Below are substitution energy, distance to the site's neighbours and change in volume per atom of 6 platinum-doped crystals, all computed with LDA in the unnamed code.

```json
[
  {"crystal": "CoPdIr2Si8", "crystal structure": "Cmmm", "defect": "Pt-doped, cell of 24 atoms", "substitution energy (eV)": 0.009, "mean distance to neighbours (Å)": 2.473, "change in volume (%)": 0.39},
  {"crystal": "AuSb2", "crystal structure": "Pa-3", "defect": "Pt-doped, cell of 24 atoms", "substitution energy (eV)": -1.084, "mean distance to neighbours (Å)": 2.676, "change in volume (%)": -1.15},
  {"crystal": "Al4RhRu3", "crystal structure": "Im-3m", "defect": "Pt-doped, cell of 32 atoms", "substitution energy (eV)": -0.352, "mean distance to neighbours (Å)": 2.591, "change in volume (%)": 0.30},
  {"crystal": "NiCu2", "crystal structure": "fluorite", "defect": "Pt-doped, cell of 24 atoms", "substitution energy (eV)": -0.283, "mean distance to neighbours (Å)": 2.434, "change in volume (%)": 2.49},
  {"crystal": "PdAs2", "crystal structure": "C2/c", "defect": "Pt-doped, cell of 54 atoms", "substitution energy (eV)": -0.165, "mean distance to neighbours (Å)": 2.409, "change in volume (%)": 0.09},
  {"crystal": "ZnCu2GeSe4", "crystal structure": "I-4", "defect": "Pt-doped, cell of 32 atoms", "substitution energy (eV)": 1.162, "mean distance to neighbours (Å)": 2.422, "change in volume (%)": 0.93}
]
```

The largest distance to the site's neighbours belongs to Pt-doped AuSb2 (2.676 Å), the smallest to Pt-doped PdAs2 (2.409 Å). As distance to the site's neighbours rises, substitution energy mostly falls. Compare Pt-doped CoPdIr2Si8 with Pt-doped NiCu2. With 2.473 Å, Pt-doped CoPdIr2Si8 has the larger distance to the site's neighbours (against 2.434 Å), yet its substitution energy of 0.009 eV is higher than the -0.283 eV of Pt-doped NiCu2.